## Values of transverse speed of sound and shear modulus for crystals of space group Pm

Each row holds one of 15 crystals of space group Pm. The columns give transverse speed of sound and shear modulus. The values come from calculations with PET-OMAD-S in UPET 0.3.1.

```
crystal,transverse speed of sound (km/s),shear modulus (GPa)
Si4GeSn2C5,4.55,104.30
Al5InAs3P3,3.20,35.85
Ti3VSi3Ge,3.15,51.04
AlGa3As2P2,3.06,40.52
HfSi3GeSnN8,3.01,48.03
Al3GaSb2AsP,2.77,31.92
Al2In3AsPN3,2.62,34.66
Ta2Nb2Si3Ge,2.60,62.20
Al3GaSb3P,2.58,28.60
Pt2Ir2Si3Ge,2.41,75.88
In4As2PN,2.21,27.81
Al2Ga3In5Sb10,2.06,22.83
KLaAl2As2,1.95,13.13
Sn2Pb6TeSe7,1.68,22.14
Zn2Pb6Se5S3,1.61,18.89
```

Where the shear modulus is higher, the transverse speed of sound is usually higher too. Compare Pt2Ir2Si3Ge with Al5InAs3P3. The shear modulus of Pt2Ir2Si3Ge is higher: 75.88 GPa against 35.85 GPa. The transverse speed of sound of Pt2Ir2Si3Ge is lower: 2.41 km/s against 3.20 km/s. The transverse speed of sound is highest for Si4GeSn2C5 (4.55 km/s). It is lowest for Zn2Pb6Se5S3 (1.61 km/s). Averaged over the 5 crystals that contain germanium, the transverse speed of sound is 3.14 km/s. Averaged over the others, it is 2.37 km/s.